Using Quantum ESPRESSO 7.5 with PBEsol, electronic permittivity and mean nearest-neighbour distance were calculated for 9 crystals that contain sodium. The table gives the results. Not all of these crystals are known to be makeable. The calculations do not tell, and some exist only on paper.

| crystal | structure | electronic relative permittivity | mean nearest-neighbour distance (Å) |
|---|---|---|---|
| Na3CaBiSe4 | P-43m | 5.59 | 2.83 |
| Cs2NaYF6 | Fm-3m | 2.34 | 2.39 |
| K3NaI4 | Pm-3m | 3.08 | 3.43 |
| Na3CaYSe4 | P-43m | 4.39 | 2.79 |
| Na4IBr3 | Pm-3m | 3.07 | 3.04 |
| NaLi2Sb | Heusler | 9.07 | 2.93 |
| Na4I3Cl | Pm-3m | 3.23 | 3.13 |
| CsRbNaYCl6 | F-43m | 2.78 | 2.84 |
| CsKNaYCl6 | F-43m | 2.76 | 2.84 |

The mean nearest-neighbour distance ranges from 2.39 Å for Cs2NaYF6 to 3.43 Å for K3NaI4. Plotted against each other, mean nearest-neighbour distance and electronic permittivity show no clear pattern for these crystals. For Na3CaBiSe4 the mean nearest-neighbour distance is 2.83 Å and for CsRbNaYCl6 it is 2.84 Å, nearly equal. The electronic permittivity, however, is 5.59 for Na3CaBiSe4 and 2.78 for CsRbNaYCl6.